The table lists mean nearest-neighbour distance, elastic constant C44, maximum zone-centre phonon frequency without LO shift and Young's modulus for 19 crystals that contain zinc. I calculated all values with Stillinger-Weber in LAMMPS.

\begin{tabular}{lrrrr}
\hline
crystal & mean nearest-neighbour distance (Å) & C44 (GPa) & max. phonon at Γ, no LO shift (cm⁻¹) & Young's modulus (GPa) \\
\hline
ZnHg4Se5 (R3m) & 2.572 & 16.51 & 309.5 & 53.1 \\
Zn3Cd2Te2S3 (R3m) & 2.464 & 27.21 & 436.6 & 87.4 \\
Zn7Se2S5 (R3m) & 2.360 & 25.46 & 465.8 & 76.1 \\
Zn3Cd2TeS4 (R3m) & 2.432 & 27.82 & 443.6 & 92.0 \\
Zn5HgTeSe5 (P3m1) & 2.483 & 22.64 & 326.6 & 75.8 \\
Zn5Hg2SeS6 (R3m) & 2.379 & 23.16 & 457.9 & 70.5 \\
Zn5HgSe6 (P3m1) & 2.465 & 22.01 & 332.6 & 67.7 \\
Zn4Te3Se (R3m) & 2.568 & 23.62 & 307.0 & 68.3 \\
ZnHgSe2 (R3m) & 2.497 & 17.46 & 316.8 & 59.8 \\
Zn3HgTe3Se (R3m) & 2.613 & 19.20 & 301.5 & 52.2 \\
Zn3Hg2Se4S (R3m) & 2.459 & 21.64 & 408.0 & 68.0 \\
Zn3HgSeS3 (R3m) & 2.397 & 29.85 & 445.4 & 86.9 \\
Zn3Hg3Se5S (P3m1) & 2.495 & 21.03 & 417.0 & 65.1 \\
Zn3Cd2Te5 (R3m) & 2.669 & 16.80 & 269.6 & 54.2 \\
Zn2TeSe (I-42d) & 2.516 & 38.61 & 318.0 & 84.0 \\
Zn2CdTe2Se (P3m1) & 2.581 & 23.81 & 300.8 & 61.9 \\
Zn2Cd5Se6S (R3m) & 2.525 & 26.75 & 364.9 & 80.1 \\
Zn3Cd2HgTe6 (P3m1) & 2.693 & 15.74 & 269.3 & 51.3 \\
ZnHgS2 (R3m) & 2.387 & 23.26 & 449.6 & 76.5 \\
\hline
\end{tabular}

The Young's modulus ranges from 51.3 GPa for Zn3Cd2HgTe6 to 92.0 GPa for Zn3Cd2TeS4. Crystals with a higher elastic constant C44 mostly have a higher Young's modulus too. Zn2CdTe2Se and Zn5HgTeSe5 go against this. Zn2CdTe2Se has the higher elastic constant C44 (23.81 GPa against 22.64 GPa), yet its Young's modulus is lower: 61.9 GPa against 75.8 GPa. 9 crystals contain sulfur. Their Young's modulus averages 78.1 GPa, against 62.8 GPa for the remaining ones. Some of these crystals exist only on paper. Whether all of them can be made is not something these calculations show.